Volume per atom and density of crystals that contain ruthenium

This table gives calculated volume per atom and density for 18 crystals that contain ruthenium. The method is PET-OMat-S, and the calculations were done in UPET. No calculation lies behind the mean atomic mass. It follows directly from the formula.

```json
[
  {"crystal": "Al3Ru (P-6m2)", "volume per atom (Å³)": 15.43, "mean atomic mass (u)": 45.50, "density (g/cm³)": 4.896},
  {"crystal": "RuGeS (Pmn2_1)", "volume per atom (Å³)": 16.19, "mean atomic mass (u)": 68.59, "density (g/cm³)": 7.037},
  {"crystal": "MgRuSn4 (I4/mcm)", "volume per atom (Å³)": 22.28, "mean atomic mass (u)": 100.04, "density (g/cm³)": 7.455},
  {"crystal": "SmRuSi (P4/nmm)", "volume per atom (Å³)": 20.11, "mean atomic mass (u)": 93.17, "density (g/cm³)": 7.694},
  {"crystal": "CeRu2Si2 (I4/mmm)", "volume per atom (Å³)": 17.14, "mean atomic mass (u)": 79.69, "density (g/cm³)": 7.719},
  {"crystal": "Al3AuRu2 (P4/mmm)", "volume per atom (Å³)": 14.36, "mean atomic mass (u)": 80.01, "density (g/cm³)": 9.253},
  {"crystal": "Ti2TaRu3Ge3 (Amm2)", "volume per atom (Å³)": 15.34, "mean atomic mass (u)": 88.64, "density (g/cm³)": 9.598},
  {"crystal": "AlRu3 (Fm-3m)", "volume per atom (Å³)": 14.08, "mean atomic mass (u)": 82.55, "density (g/cm³)": 9.735},
  {"crystal": "ZrTaRuN3 (P-6)", "volume per atom (Å³)": 11.74, "mean atomic mass (u)": 69.21, "density (g/cm³)": 9.790},
  {"crystal": "RuMoN (I-4m2)", "volume per atom (Å³)": 11.86, "mean atomic mass (u)": 70.34, "density (g/cm³)": 9.850},
  {"crystal": "CoRu (CsCl type)", "volume per atom (Å³)": 12.49, "mean atomic mass (u)": 80.00, "density (g/cm³)": 10.639},
  {"crystal": "NiRu (P4/nmm)", "volume per atom (Å³)": 12.39, "mean atomic mass (u)": 79.88, "density (g/cm³)": 10.707},
  {"crystal": "Ru3Mo (P-6m2)", "volume per atom (Å³)": 14.26, "mean atomic mass (u)": 99.79, "density (g/cm³)": 11.619},
  {"crystal": "AlAgPtRu (P-43m)", "volume per atom (Å³)": 15.17, "mean atomic mass (u)": 107.75, "density (g/cm³)": 11.795},
  {"crystal": "TaRu2 (cubic Laves)", "volume per atom (Å³)": 15.60, "mean atomic mass (u)": 127.70, "density (g/cm³)": 13.597},
  {"crystal": "PtIr3Ru2Si3 (Amm2)", "volume per atom (Å³)": 14.30, "mean atomic mass (u)": 117.57, "density (g/cm³)": 13.653},
  {"crystal": "IrRu (WC type)", "volume per atom (Å³)": 14.14, "mean atomic mass (u)": 146.64, "density (g/cm³)": 17.226},
  {"crystal": "Ir5Ru3 (Amm2)", "volume per atom (Å³)": 14.24, "mean atomic mass (u)": 158.04, "density (g/cm³)": 18.429}
]
```

At one end of the density column stands Ir5Ru3 with 18.429 g/cm³. At the other end stands Al3Ru with 4.896 g/cm³. Crystals with a higher density tend to have a higher mean atomic mass as well. Compare RuMoN with MgRuSn4. With 9.850 g/cm³ against 7.455 g/cm³, RuMoN has the higher density. Its mean atomic mass, however, is lower, at 70.34 u against 100.04 u. The lower density of MgRuSn4 comes from the space its atoms occupy. They need 22.28 Å³ each, compared with 11.86 Å³ for RuMoN, and this outweighs their greater mass. ZrTaRuN3 and SmRuSi also go against the tendency. ZrTaRuN3 has the higher density (9.790 g/cm³ against 7.694 g/cm³), yet its mean atomic mass is lower than that of SmRuSi: 69.21 u against 93.17 u. The volume per atom explains the difference. For SmRuSi it is 20.11 Å³, for ZrTaRuN3 it is 11.74 Å³. That is enough to make SmRuSi the less dense crystal, even with its heavier atoms.